Exercise: comparing net spin moments per atom across crystals of space group P-1

Here are 8 crystals of space group P-1 together with their net spin moments per atom. These values are calculated, not measured: the method is r2SCAN, and the program is VASP. Keep in mind that the geometries come from an earlier relaxation with PBE+U. Note the difference in kind here: the mean atomic mass comes from the formula alone, not from the calculations.

\begin{tabular}{lrr}
\hline
crystal & net moment per atom (μB) & mean atomic mass (u) \\
\hline
SrMnAs2O7 & 0.00 & 36.8 \\
SrFe2P4O14 & 0.00 & 26.1 \\
K2Fe3Ge5O14 & 0.17 & 34.7 \\
Na3LiCrO4 & 0.22 & 21.3 \\
MnFe2NiO6 & 0.10 & 32.1 \\
FeCu3Ag4F12 & 0.19 & 45.3 \\
Li6MnB4O10 & 0.24 & 14.3 \\
TlCo2O3 & 0.78 & 61.7 \\
\hline
\end{tabular}

There is no obvious tendency linking mean atomic mass and net spin moment per atom among these crystals.